Density, density of states near the Fermi level and volume per atom for a set of crystals of space group R3

The table lists the density, density of states near the Fermi level and volume per atom of 7 crystals of space group R3, calculated with PW91 in SIESTA.

```
crystal     density (g/cm³)  DOS within 0.2 eV of the Fermi level (states/eV per atom)  volume per atom (Å³)
TiAlBi2O6               8.1                                                       0.36                  12.0
Al4Ni3Pt                7.6                                                       0.27                  13.1
Ga4Ni3Pt               10.0                                                       0.33                  13.5
Nb3AlPtMo3              9.9                                                       1.23                  16.5
Nb3AlPtW3              13.1                                                       1.22                  16.7
In4Ni3Pt               10.3                                                       0.44                  16.7
Ta3Nb3AlPt             12.4                                                       1.33                  17.5
```

Crystals with a larger volume per atom mostly have a higher density of states near the Fermi level. In4Ni3Pt breaks this tendency: its volume per atom is larger than that of Nb3AlPtMo3 (16.7 Å³ against 16.5 Å³), yet its density of states near the Fermi level is lower (0.44 states/eV per atom against 1.23 states/eV per atom). At 1.33 states/eV per atom, the density of states near the Fermi level of Ta3Nb3AlPt is the highest. At 0.27 states/eV per atom, that of Al4Ni3Pt is the lowest.

Volumes from PW91 are usually slightly larger than measured ones, which makes the densities slightly too low.